Project table of point defects in crystals that contain zinc with outward shift of the neighbours and maximum gap near the Fermi level

The table below lists the outward shift of the neighbours and maximum gap near the Fermi level of 7 point defects in crystals that contain zinc, all calculated with PBEsol in Quantum ESPRESSO 7.5.

```
crystal	crystal structure	defect	mean outward shift of neighbours (Å)	max. gap near the Fermi level (eV)
ZnAl2O4	spinel	Al-on-Zn antisite, cell of 28 atoms	-0.1	3.9
Zn2Cd2SeS3	Pm	S vacancy (site 3 of 3), cell of 31 atoms	-0.3	1.7
Mg3Zn5Te8	Pmm2	Te vacancy (site 5 of 5), cell of 31 atoms	-0.2	1.1
MgZnCd3Te5	Cm	Mg-on-Cd antisite (site 2 of 3), cell of 30 atoms	0.0	1.1
ZnIn2Se4	I-4	In-on-Zn antisite, cell of 35 atoms	0.2	0.8
ZnCu2SiSe4	I-4	Zn-on-Cu antisite (site 2 of 2), cell of 32 atoms	0.1	0.6
MgZn4O5	R-3m	O vacancy (site 1 of 3), cell of 39 atoms	0.0	0.3
```

Crystals with a larger maximum gap near the Fermi level tend to have a smaller outward shift of the neighbours, though this is a tendency and not a strict rule. Take the In-on-Zn antisite in ZnIn2Se4 (maximum gap near the Fermi level 0.8 eV, outward shift of the neighbours 0.2 Å) and the O vacancy in MgZn4O5 (maximum gap near the Fermi level 0.3 eV, outward shift of the neighbours 0.0 Å). The first has the larger maximum gap near the Fermi level, but its outward shift of the neighbours is larger, which goes against the trend. The largest maximum gap near the Fermi level belongs to the Al-on-Zn antisite in ZnAl2O4, with 3.9 eV, and the smallest maximum gap near the Fermi level to the O vacancy in MgZn4O5, with 0.3 eV.